### Table of transverse speed of sound, elastic constant C13, maximum zone-centre phonon frequency without LO shift and elastic constant C44 for crystals that contain sodium

For 8 crystals that contain sodium, I calculated the transverse speed of sound, elastic constant C13, maximum zone-centre phonon frequency without LO shift and elastic constant C44 with PBE as implemented in VASP. The results are collected in the following table.

| crystal | structure | transverse speed of sound (km/s) | C13 (GPa) | max. phonon at Γ, no LO shift (cm⁻¹) | C44 (GPa) |
|---|---|---|---|---|---|
| NaAgTe | P4/nmm | 1.46 | 22 | 133 | 11.71 |
| NaCuHg | P-6m2 | 1.28 | 21 | 150 | 13.36 |
| NaScPd2 | P4/mmm | 1.91 | 37 | 229 | 26.61 |
| K2Na2PBr | P4mm | 1.90 | 11 | 239 | 6.14 |
| NaCuAs | P6_3/mmc | 2.14 | 15 | 253 | 11.05 |
| NaLiNb2O4 | P-3m1 | 4.21 | 44 | 676 | 61.04 |
| NaLiTa2O6 | P4/mmm | 4.06 | 71 | 891 | 70.74 |
| NaLiTa2O6 | R3 | 3.21 | 63 | 905 | 64.58 |

- NaLiTa2O6 (R3) has the highest maximum zone-centre phonon frequency without LO shift in the table, at 905 cm⁻¹, while the lowest maximum zone-centre phonon frequency without LO shift, 133 cm⁻¹, belongs to NaAgTe.
- There is a general tendency for the maximum zone-centre phonon frequency without LO shift to be higher when the transverse speed of sound is higher.
- The tendency does not hold for NaLiNb2O4 and NaLiTa2O6 (R3). The transverse speed of sound of NaLiNb2O4 is higher (4.21 km/s, against 3.21 km/s for NaLiTa2O6 (R3)). Its maximum zone-centre phonon frequency without LO shift is lower (676 cm⁻¹, against 905 cm⁻¹).
- The 3 crystals that contain oxygen have a mean maximum zone-centre phonon frequency without LO shift of 824 cm⁻¹, compared with 201 cm⁻¹ for the others.

Some of the crystals considered here exist only on paper, and these calculations do not establish whether they can be made.